# The formation energy, effective hole mass, volume per atom and density of crystals of space group I4/mmm

For 11 crystals of space group I4/mmm, the formation energy, effective hole mass, volume per atom and density were calculated with PBE using VASP, and the results are gathered in the following table.

| crystal | formation energy (eV/atom) | hole mass (mₑ) | volume per atom (Å³) | density (g/cm³) |
|---|---|---|---|---|
| SnPb4Te5 | −0.390 | 0.14 | 34.8 | 7.56 |
| Pb5Te4S | −0.407 | 0.14 | 33.9 | 7.74 |
| NaAgS | −0.626 | 1.16 | 28.4 | 3.17 |
| ZnPb2Cl6 | −1.015 | 0.89 | 24.9 | 5.13 |
| Y2InN3 | −1.045 | 0.36 | 14.3 | 6.49 |
| Li4AgI5 | −1.090 | 0.45 | 27.9 | 4.59 |
| Na3AuBr4 | −1.193 | 0.56 | 26.7 | 4.56 |
| Li4AgBr5 | −1.361 | 0.52 | 22.1 | 4.01 |
| Na12I2BrClO4 | −1.370 | 1.44 | 20.2 | 2.91 |
| Na3ScI4F2 | −1.904 | 2.01 | 44.7 | 2.45 |
| K2La2Sn3O10 | −2.147 | 2.65 | 15.1 | 5.63 |

As a rough tendency, rather than a strict rule, the formation energy is lower for those crystals whose effective hole mass is larger. NaAgS runs against this tendency: its effective hole mass of 1.16 mₑ is larger than that of Li4AgI5 (0.45 mₑ), yet its formation energy, −0.626 eV/atom, is higher than the −1.090 eV/atom found for Li4AgI5.